This table covers 19 crystals of space group P3m1. For each, it gives the volume per atom and elastic constant C13. We calculated them with PBEsol in SIESTA 5.4.2.

| crystal | volume per atom (Å³) | C13 (GPa) |
|---|---|---|
| MgCdHgTe3 | 34.367 | 31 |
| MgSnPbTe3 | 30.766 | 35 |
| InCuTe2 | 30.190 | 27 |
| MgCdHgSe3 | 28.134 | 38 |
| Al2SbAs | 26.235 | 31 |
| AlGaSbAs | 26.119 | 28 |
| GaInAs2 | 25.966 | 31 |
| MgCd2SeS2 | 25.454 | 40 |
| Al3SbAs2 | 25.191 | 34 |
| Si2Sn | 24.891 | 33 |
| Ga2SbP | 24.686 | 27 |
| MgCdS2 | 23.964 | 44 |
| CaZn2SbAs | 22.703 | 33 |
| InB2As3 | 18.033 | 35 |
| TiAlAg | 16.324 | 67 |
| ScInN2 | 14.946 | 104 |
| YGaN2 | 14.794 | 107 |
| MgZn2CdO4 | 12.811 | 106 |
| MgZnO2 | 11.921 | 105 |

A mean elastic constant C13 of 81 GPa holds for the 3 crystals that contain zinc. The other crystals have a mean elastic constant C13 of 44 GPa. In most cases, a larger volume per atom comes with a lower elastic constant C13. MgSnPbTe3 and Ga2SbP go against this trend. MgSnPbTe3 has the larger volume per atom of the two, 30.766 Å³ against 24.686 Å³. Yet its elastic constant C13 is higher: 35 GPa against 27 GPa. MgCd2SeS2 likewise goes against the tendency when set beside CaZn2SbAs. Its volume per atom of 25.454 Å³ exceeds the 22.703 Å³ of CaZn2SbAs. However, the elastic constant C13 of MgCd2SeS2 is higher: 40 GPa, against 33 GPa for CaZn2SbAs.